The table lists the minimum direct gap and surface energy of 10 films that contain carbon, calculated with PBEsol in Quantum ESPRESSO 7.5.

| crystal | crystal structure | film | minimum direct gap (eV) | surface energy (J/m²) |
|---|---|---|---|---|
| SiSnC2(11-20) | R3m | 5.0 Å | 0.2 | 1.922 |
| LaBC(100) | I4mm | 8.0 Å | 0.4 | 0.530 |
| SiC3(11-20) | R3m | 5.6 Å | 0.5 | 1.407 |
| HfSiC2(11-20) | P3m1 | 8.2 Å | 0.6 | 1.617 |
| Ga4C3(11-20) | R-3m | 8.4 Å | 0.7 | 1.508 |
| MgC2(001) | I4/mmm | 8.4 Å | 2.5 | 1.081 |
| CdCN2(110) | I-42d | 10.3 Å | 2.7 | 0.299 |
| CaMgC2N4(010) | C2/m | 3.4 Å | 3.9 | 0.458 |
| BaCO3(100) | C2/m | 10.1 Å | 3.9 | 0.358 |
| BaCSNCl(010) | P2_1/m | 9.1 Å | 4.0 | 0.284 |

Minimum direct gap and surface energy mostly run opposite: a larger minimum direct gap usually means a lower surface energy. Ga4C3(11-20) and LaBC(100) go against this. Ga4C3(11-20) has the larger minimum direct gap (0.7 eV against 0.4 eV), yet its surface energy is higher: 1.508 J/m² against 0.530 J/m².